I've put the maximum shift of a host atom and maximum gap near the Fermi level of 14 hydrogen interstitials in crystals that contain nitrogen into the table below. The figures come from PBE calculations run in VASP.

| crystal | crystal structure | defect | max. shift of a host atom (Å) | max. gap near the Fermi level (eV) |
|---|---|---|---|---|
| Si3N4 | I-43d | H interstitial, cell of 29 atoms | 0.09 | 3.957 |
| AlN | wurtzite | H interstitial, cell of 49 atoms | 0.53 | 3.297 |
| Si3Ge3N8 | P31c | H interstitial, cell of 29 atoms | 0.09 | 3.072 |
| LiYNCl | R3m | H interstitial, cell of 29 atoms | 0.38 | 2.973 |
| Al5GaN6 | R3 | H interstitial, cell of 49 atoms | 0.51 | 2.826 |
| GaAl3N4 | Pmc2_1 | H interstitial, cell of 33 atoms | 0.53 | 2.562 |
| Si2CN4 | Aea2 | H interstitial, cell of 29 atoms | 0.26 | 2.456 |
| Al6GaBN8 | P-42m | H interstitial, cell of 33 atoms | 0.69 | 2.365 |
| MgGeN2 | R-3m | H interstitial, cell of 29 atoms | 0.30 | 2.069 |
| GaN | wurtzite | H interstitial, cell of 37 atoms | 0.54 | 1.670 |
| Si3GeSn2N8 | Pm | H interstitial, cell of 29 atoms | 0.49 | 0.535 |
| Al3GaIn2N6 | P3m1 | H interstitial, cell of 37 atoms | 0.26 | 0.526 |
| Sc6AlInN8 | P2/m | H interstitial, cell of 33 atoms | 0.35 | 0.511 |
| Ge3Sn3N8 | P-6 | H interstitial, cell of 29 atoms | 0.02 | 0.445 |

As far as this table goes, knowing the maximum shift of a host atom of a crystal tells you little about its maximum gap near the Fermi level. If you take the 5 crystals that contain gallium, their mean maximum shift of a host atom comes to 0.51 Å, against 0.28 Å for the remainder.